### Table of density, Young's modulus, transverse speed of sound and mean nearest-neighbour distance for crystals of space group P4/mmm

Using UPET with PET-OMat-S, I obtained the density, Young's modulus, transverse speed of sound and mean nearest-neighbour distance of 7 crystals of space group P4/mmm, listed in the table below.

| crystal | density (g/cm³) | Young's modulus (GPa) | transverse speed of sound (km/s) | mean nearest-neighbour distance (Å) |
|---|---|---|---|---|
| HfZn2Ga | 9.55 | 140.75 | 2.4 | 2.83 |
| Cu2AuSn | 11.37 | 56.56 | 1.3 | 2.79 |
| Al5RhMo2 | 5.90 | 173.53 | 3.3 | 2.70 |
| Al6CoPtRh4 | 8.53 | 192.23 | 2.9 | 2.58 |
| CoRu | 10.92 | 339.27 | 3.5 | 2.58 |
| FeCo6Pt | 10.80 | 215.75 | 2.8 | 2.51 |
| HfVN2 | 10.16 | 336.76 | 3.6 | 2.18 |

- The transverse speed of sound and the Young's modulus mostly rise together in this table: a higher transverse speed of sound usually goes with a higher Young's modulus.
- This does not hold for Al5RhMo2 and FeCo6Pt. Although the transverse speed of sound of Al5RhMo2 is higher (3.3 km/s compared with 2.8 km/s), its Young's modulus of 173.53 GPa is lower than the 215.75 GPa of FeCo6Pt.
- I obtain the highest Young's modulus for CoRu, with 339.27 GPa, and the lowest for Cu2AuSn, with 56.56 GPa.